**Results for films with (010) faces: mean nearest-neighbour distance, work function and density of states near the Fermi level**

The table below lists the mean nearest-neighbour distance, work function and density of states near the Fermi level of 10 films with (010) faces, calculated with PBEsol in VASP 6.6.1.

```
crystal        crystal structure                    film  mean nearest-neighbour distance (Å)  work function (eV)  DOS within 0.2 eV of the Fermi level (states/eV per atom)
RuWO4(010)                  Cmmm                  10.3 Å                                 1.94                5.25                                                        0.4
Ag3O4(010)                     –   9 Å, O at the surface                                 2.00                6.14                                                        0.6
Zr2HfCN2(010)               Imm2                   4.6 Å                                 2.20                2.47                                                        0.5
VWSi4(010)                  Cmmm                   7.8 Å                                 2.50                4.35                                                        0.6
Cu2Pt(010)                P2_1/m                   4.0 Å                                 2.51                4.90                                                        0.7
TaW2Mo3(010)                Cmm2                   4.5 Å                                 2.57                4.66                                                        1.1
HfNi(010)                   Cmcm                  19.4 Å                                 2.60                3.94                                                        0.7
CuAuSn2(010)                Imm2                   5.3 Å                                 2.64                4.43                                                        0.6
WMo2(010)                      –  9 Å, Mo at the surface                                 2.66                4.79                                                        0.9
Pd2Ir(010)                  Cmmm                   5.8 Å                                 2.67                5.42                                                        1.7
```

As a rule, though not in every case, the mean nearest-neighbour distance is larger where the density of states near the Fermi level is higher. For Cu2Pt(010) and CuAuSn2(010) the pattern is reversed: Cu2Pt(010) has the higher density of states near the Fermi level (0.7 states/eV per atom vs 0.6 states/eV per atom) but the smaller mean nearest-neighbour distance (2.51 Å vs 2.64 Å). In terms of density of states near the Fermi level, the extremes are Pd2Ir(010) (1.7 states/eV per atom) and RuWO4(010) (0.4 states/eV per atom).